Calculated volume per atom and density: crystals that contain carbon

Here 10 crystals that contain carbon are listed with volume per atom and density. These values were calculated in UPET with PET-OMat-S. The mean atomic mass is not a calculated result. It follows from the formula.

| crystal | structure | volume per atom (Å³) | density (g/cm³) | mean atomic mass (u) |
|---|---|---|---|---|
| TiNbCN | P4/mmm | 10.61 | 6.525 | 42 |
| Sn2Te6C | C222 | 45.16 | 4.147 | 113 |
| TiNb5W2C4 | Pm | 13.67 | 9.393 | 77 |
| TaNb5C6 | R32 | 13.39 | 7.416 | 60 |
| Zr4Al2CN | P-31m | 17.00 | 5.433 | 56 |
| Ti3Nb2C2N3 | Imm2 | 10.44 | 6.290 | 40 |
| Mn5C2 | C2/c | 9.08 | 7.805 | 43 |
| Ta2Al3C4 | P6_3/mmc | 11.32 | 8.002 | 55 |
| Si6Ge5C | P3m1 | 19.92 | 3.777 | 45 |
| Zr4Cr2C3N3 | P4mm | 11.64 | 6.502 | 46 |

The volume per atom is largest for Sn2Te6C (45.16 Å³). It is smallest for Mn5C2 (9.08 Å³). A higher mean atomic mass mostly goes with a larger volume per atom. This is a tendency, not a strict rule. One exception is TaNb5C6. Its mean atomic mass of 60 u exceeds the 45 u of Si6Ge5C. Its volume per atom, 13.39 Å³, is nevertheless smaller than the 19.92 Å³ of Si6Ge5C.